Calculations with PBE in the unnamed code give the density, formation energy and volume per atom of the 10 crystals that contain lanthanum listed here. Calculations of this kind do not show whether all of these crystals can be made, and some of them exist only on paper.

```
crystal              density (g/cm³)  formation energy (eV/atom)  volume per atom (Å³)
CaLi4LaGe4 (C2/m)              4.038                      -0.541                  20.4
LaY4P5 (R-3m)                  4.545                      -1.645                  23.7
La2YAlO6 (Pm)                  4.711                      -3.257                  17.3
KLaTi2O6 (Pmm2)                4.972                      -3.043                  12.3
LaY4N5 (R-3m)                  6.049                      -1.587                  15.5
La2ScFeO6 (R-3)                6.069                      -2.904                  13.0
La4ZnPdO8 (C2/m)               6.532                      -2.556                  15.5
CsLaZrHfO6 (Amm2)              7.129                      -3.135                  14.8
La4MgIn3Ag8 (Pm-3m)            7.766                      -0.350                  23.9
LaWSb3 (Pbcm)                  8.720                      -0.350                  26.2
```

With 23.7 Å³ and 23.9 Å³, LaY4P5 and La4MgIn3Ag8 are nearly matched in volume per atom. In formation energy, however, they differ clearly: -1.645 eV/atom for LaY4P5 and -0.350 eV/atom for La4MgIn3Ag8. The formation energy generally follows the volume per atom. A larger volume per atom usually comes with a higher formation energy, though not in every case.

The trend does not hold everywhere. Compared with La2ScFeO6, La2YAlO6 has a larger volume per atom (17.3 Å³ against 13.0 Å³), but its formation energy is lower (-3.257 eV/atom against -2.904 eV/atom). The 5 crystals that contain oxygen have a mean formation energy of -2.979 eV/atom, compared with -0.895 eV/atom for the others.